The table lists the ionisation energy, band gap and electron affinity of 10 films that contain indium, calculated with PBEsol in Quantum ESPRESSO.

| crystal | crystal structure | film | ionisation energy (eV) | band gap (eV) | electron affinity (eV) |
|---|---|---|---|---|---|
| AlInCu2O4(11-20) | R-3m | 7.7 Å | 4.511 | 0.318 | 4.2 |
| Ga2InCuO4(11-20) | P-6m2 | 4.5 Å | 4.551 | 0.331 | 4.2 |
| Ga3In2As3P2(010) | Imm2 | 8.1 Å | 4.910 | 0.796 | 4.1 |
| Al3In2SbAs4(11-20) | R3m | 8.4 Å | 5.120 | 1.003 | 4.1 |
| Ga4InAs2P3(010) | Cm | 7.9 Å | 5.142 | 1.051 | 4.1 |
| In2CS(11-20) | P3m1 | 3.8 Å | 5.168 | 1.086 | 4.1 |
| AlInO3(11-20) | R3m | 4.9 Å | 6.133 | 1.226 | 4.9 |
| AlIn4As5(11-20) | R3m | 4.2 Å | 5.235 | 1.572 | 3.7 |
| GaIn4As3P2(11-20) | R3m | 4.2 Å | 5.266 | 1.608 | 3.7 |
| Ga2InP3(110) | Cmc2_1 | 7.7 Å | 5.542 | 1.760 | 3.8 |

A larger band gap generally goes with a higher ionisation energy, although not in every case. GaIn4As3P2(11-20) and AlInO3(11-20) run against this tendency. GaIn4As3P2(11-20) has the larger band gap of the two (1.608 eV against 1.226 eV), yet its ionisation energy is lower (5.266 eV against 6.133 eV). The highest ionisation energy in the table belongs to AlInO3(11-20), at 6.133 eV, and the lowest ionisation energy to AlInCu2O4(11-20), at 4.511 eV.